Using PBE in the unnamed code, densities of states near the Fermi level were calculated for 11 crystals of four elements, and the table gives the results. All structures come from an earlier relaxation with PBEsol, a different method. Unlike the other columns, the mean atomic mass comes from the formula, not from the calculations.

\begin{tabular}{lrr}
\hline
crystal & mean atomic mass (u) & DOS within 0.2 eV of the Fermi level (states/eV per atom) \\
\hline
Co2Pt2GePb (P-6m2) & 131 & 0.762 \\
Co2Pt2SiGe (P-6m2) & 101 & 0.659 \\
Mn3Cu2PtSb3 (P3m1) & 95 & 0.392 \\
KLaSn2Se6 (P4/mmm) & 89 & 0.292 \\
KLaTi2Se6 (P4/mmm) & 75 & 0.321 \\
YbHfWO6 (P4mm) & 70 & 0.629 \\
TaV2WC4 (C2/m) & 64 & 0.438 \\
TaV2MoC4 (C2/m) & 53 & 0.456 \\
TaNbV2C4 (C2/m) & 53 & 0.423 \\
TaV2CrC4 (C2/m) & 48 & 0.461 \\
TiTaV2C4 (C2/m) & 47 & 0.437 \\
\hline
\end{tabular}

Co2Pt2GePb shows the highest density of states near the Fermi level here (0.762 states/eV per atom), KLaSn2Se6 the lowest (0.292 states/eV per atom). Across the table, the mean atomic mass and the density of states near the Fermi level vary without a clear connection. For the 3 crystals that contain platinum, the mean density of states near the Fermi level comes to 0.604 states/eV per atom. The other crystals give a mean of 0.432 states/eV per atom.